Net spin moment per atom and formation energy across crystals that contain lanthanum

Below are net spin moment per atom and formation energy of 8 crystals that contain lanthanum. The values come from PBE+U calculations run in VASP. Mean atomic mass follows directly from composition and needs no calculation.

\begin{tabular}{lrrr}
\hline
crystal & net moment per atom (μB) & formation energy (eV/atom) & mean atomic mass (u) \\
\hline
La3YMn2O8 (P4mm) & 0.0 & -3.25 & 53.1 \\
BaLa2MnO5 (I4/mcm) & 0.0 & -3.22 & 61.1 \\
La8MnNi3O17 (C2) & 0.3 & -3.09 & 55.7 \\
SrLa2CoO5 (I4/mcm) & 0.0 & -3.08 & 56.0 \\
Ba2La2Cr4O11 (Cmmm) & 0.0 & -2.91 & 49.3 \\
Sr4LaMn5O13 (Pm) & 0.9 & -2.67 & 42.3 \\
KLaMnO4 (P4/nmm) & 0.4 & -2.60 & 42.4 \\
LaCo3Rh4O12 (Im-3) & 0.1 & -1.57 & 46.0 \\
\hline
\end{tabular}

Mean net spin moment per atom: 0.3 μB for the 5 crystals that contain manganese, 0.0 μB for the rest. Crystals with a larger net spin moment per atom mostly have a lower mean atomic mass. La8MnNi3O17 and Ba2La2Cr4O11 break the pattern. Net spin moment per atom: 0.3 μB for La8MnNi3O17, 0.0 μB for Ba2La2Cr4O11. Mean atomic mass: 55.7 u for La8MnNi3O17, 49.3 u for Ba2La2Cr4O11, so the mean atomic mass of La8MnNi3O17 is higher.